### Density and bulk modulus for a set of crystals of space group P-4m2

Each row holds one of 14 crystals of space group P-4m2, together with its density and bulk modulus. The values come from SevenNet-0 calculations run in SevenNet.

\begin{tabular}{lrr}
\hline
crystal & density (g/cm³) & bulk modulus (GPa) \\
\hline
LuTaSe4 & 7.98 & 76.69 \\
AlInB4As2P4 & 4.06 & 101.56 \\
Nb5VNi2 & 8.22 & 180.84 \\
CuSbTe2 & 5.53 & 41.97 \\
Ca2MnFeSi2 & 3.51 & 30.67 \\
Nb6CoRh & 8.81 & 201.37 \\
WSiC2 & 8.50 & 237.57 \\
ScZnGaC2 & 4.98 & 139.12 \\
GaIn2Cu3Se6 & 5.45 & 51.87 \\
Ni2CuAg3Sn2 & 9.51 & 102.84 \\
MgZnCd2O4 & 5.39 & 107.62 \\
Rb3K3Ag2O2 & 3.11 & 19.37 \\
HfNbO4 & 8.26 & 152.07 \\
Nb5VPt2 & 10.97 & 198.24 \\
\hline
\end{tabular}

The highest bulk modulus in the table belongs to WSiC2, at 237.57 GPa, and the lowest to Rb3K3Ag2O2, at 19.37 GPa. A higher bulk modulus usually goes with a higher density in this table, with some exceptions. Not every pair follows this. Nb5VNi2 has a higher bulk modulus than Ni2CuAg3Sn2, 180.84 GPa against 102.84 GPa, yet its density is lower: 8.22 g/cm³ against 9.51 g/cm³. ScZnGaC2 and LuTaSe4 form a further exception. The bulk modulus of ScZnGaC2, 139.12 GPa, is higher than the 76.69 GPa of LuTaSe4, whereas the density of ScZnGaC2, 4.98 g/cm³, is lower than the 7.98 g/cm³ of LuTaSe4.